### Calculated electron affinity, band gap and ionisation energy of sheets that contain selenium

Calculated values of electron affinity, band gap and ionisation energy are reported here for 13 sheets that contain selenium. All calculations used PBE+D4 as implemented in VASP 6.6.1. All structures were first relaxed with PBE+D3(BJ) and then used as input.

\begin{tabular}{lrrrr}
\hline
crystal & form & electron affinity (eV) & band gap (eV) & ionisation energy (eV) \\
\hline
Bi2Sb2Te3Se3 & single layer & 4.524 & 0.72 & 5.240 \\
Bi4Te3Se3 & 2 layers & 4.701 & 0.54 & 5.237 \\
Sb2Se3 & 2 layers & 4.217 & 0.73 & 4.951 \\
P2Se3 & 2 layers & 3.683 & 1.59 & 5.277 \\
GaSe & 4 layers & 4.038 & 1.18 & 5.218 \\
As2Se3 & 4 layers & 4.474 & 0.63 & 5.104 \\
Ga2TeSe & 4 layers & 4.062 & 0.65 & 4.712 \\
Bi2Te2Se & single layer & 4.444 & 0.91 & 5.349 \\
Ga2SeS & 2 layers & 3.940 & 1.75 & 5.691 \\
In3Se2S & single layer & 4.363 & 1.72 & 6.085 \\
BiSbSe2I2 & 2 layers & 4.290 & 1.40 & 5.691 \\
In2SeS & 2 layers & 4.489 & 1.26 & 5.752 \\
BiSb3Te4Se2 & single layer & 4.289 & 0.70 & 4.989 \\
\hline
\end{tabular}

A larger band gap mostly goes with a higher ionisation energy in this table. The tendency does not hold for Sb2Se3 compared with Bi4Te3Se3. With band gap values of 0.73 eV and 0.54 eV, their ionisation energies are 4.951 eV and 5.237 eV, so the ionisation energy of Sb2Se3 is lower. A second exception is P2Se3 against In2SeS: the band gap of P2Se3 is larger (1.59 eV against 1.26 eV), yet its ionisation energy is lower (5.277 eV against 5.752 eV). The mean ionisation energy is 5.843 eV among the 3 crystals that contain sulfur and 5.177 eV among the rest. The ionisation energy ranges from 4.712 eV for Ga2TeSe to 6.085 eV for In3Se2S.